Here we collect calculated lattice parameter b, lattice parameter a and bulk modulus for 12 crystals of space group F222 that contain silicon. The calculations used PET-OMat-S and were run in UPET.

```
crystal,b (Å),a (Å),bulk modulus (GPa)
HfSiGe,8.7999,5.1521,124
ZrTiSi2Ge2,8.6880,5.0750,116
HfTiSi2Ge2,8.6745,5.0603,122
ZrTaSi4,8.5019,4.9916,150
ScNbSi4,8.5267,4.9747,129
HfTaSi4,8.5037,4.9706,160
ZrWSi4,8.4259,4.8950,162
TaNbSi4,8.4154,4.8425,177
TiWSi2Ge2,8.4109,4.8345,168
VMoSi2Ge2,8.3793,4.7490,163
NbWSi4,8.3718,4.7252,187
TiNiSi4,7.9901,4.6661,134
```

The bulk modulus is highest for NbWSi4 (187 GPa) and lowest for ZrTiSi2Ge2 (116 GPa). Crystals with a larger lattice parameter b mostly have a lower bulk modulus, though this is a tendency and not a strict rule. The trend does not hold for TaNbSi4 and TiNiSi4. The lattice parameter b is 8.4154 Å for TaNbSi4 and 7.9901 Å for TiNiSi4, while the bulk modulus is 177 GPa and 134 GPa respectively, so the bulk modulus of TaNbSi4 is higher. Of the crystals in the table, 3 contain tungsten. Their mean bulk modulus is 172 GPa, while the others average 142 GPa.